**Calculated lattice parameter a, density of states near the Fermi level and density of crystals of the CsCl type**

We calculated the lattice parameter a, density of states near the Fermi level and density of 6 crystals of the CsCl type with revPBE in ABINIT 10.8.3. The table collects the results. The mean atomic mass is not computed but derived from the chemical formula.

```
crystal  mean atomic mass (u)  a (Å)  DOS within 0.2 eV of the Fermi level (states/eV per atom)  density (g/cm³)
TaMo                      138  3.242                                                        0.7           13.499
MgAu                      111  3.333                                                        0.3            9.923
MgAg                       66  3.371                                                        0.3            5.732
MgPd                       65  3.217                                                        0.4            6.518
AlRh                       65  3.015                                                        0.3            7.867
BeAl                       18  2.921                                                        0.3            2.399
```

Of all entries, MgAg has the largest lattice parameter a and BeAl the smallest lattice parameter a, with 3.371 Å and 2.921 Å. As a tendency, a higher mean atomic mass is found together with a larger lattice parameter a. MgAg runs against this tendency: its lattice parameter a is larger than that of TaMo (3.371 Å vs. 3.242 Å), but its mean atomic mass is lower (66 u vs. 138 u).